For 10 crystals of space group P-4m2, the effective hole mass and effective electron mass shown below come from calculations with LAK, run in VASP 6.6.1. These values rest on structures that had already been relaxed with a different method, PBEsol.

```
crystal     hole mass (mₑ)  electron mass (mₑ)
SiGe3                 0.14                0.13
Zn2TeS                0.31                0.21
Zn2SeS                0.38                0.20
ZnPbTe2               0.45                0.24
CdPbSe2               0.67                0.32
ZrTiNi2Sn2            0.71                0.70
TiSiC2                1.26                0.53
Zr3GeO8               1.41                0.41
ZrSiO4                1.82                0.37
ZrHfGe2O8             4.45                0.53
```

Where the effective hole mass is larger, the effective electron mass is mostly larger too. ZrSiO4 and ZrTiNi2Sn2 go against this tendency. ZrSiO4 has the larger effective hole mass (1.82 mₑ against 0.71 mₑ), yet its effective electron mass is smaller than that of ZrTiNi2Sn2: 0.37 mₑ compared with 0.70 mₑ. For effective hole mass, the 3 crystals that contain oxygen average 2.56 mₑ, against 0.56 mₑ for the others. ZrHfGe2O8 tops the list for effective hole mass with 4.45 mₑ, while SiGe3 comes last with 0.14 mₑ.